This table contains density of states near the Fermi level and net spin moment per atom of 8 films that contain iron. The values come from PBE calculations run in FLEUR MaX-R8.1. Structures used here come from an earlier relaxation with PBEsol.

```
crystal	crystal structure	film	DOS within 0.2 eV of the Fermi level (states/eV per atom)	net moment per atom (μB)
AlFe(110)	CsCl type	8.0 Å	0.914	0.674
Fe3Ni(111)	Cu3Au type	10.0 Å	1.246	1.865
FeNi(110)	–	10 Å, Fe at the surface	0.846	1.680
FeMo2(11-20)	CdI2 type	10.9 Å	0.839	0.803
TiFeCo2(110)	–	8 Å, Ti at the surface	0.729	1.083
FeCo3(111)	Cu3Au type	4.0 Å	1.353	1.903
Al2Fe3Rh5(110)	–	10 Å, Al at the surface	0.773	1.289
Fe3Ni2(10-11)	R-3m	9.9 Å	1.171	1.877
```

Density of states near the Fermi level and net spin moment per atom tend to move together here. Crystals with a higher density of states near the Fermi level mostly show a larger net spin moment per atom. Compared with Al2Fe3Rh5(110), AlFe(110) has a higher density of states near the Fermi level (0.914 states/eV per atom against 0.773 states/eV per atom) but a smaller net spin moment per atom (0.674 μB against 1.289 μB), contrary to the tendency.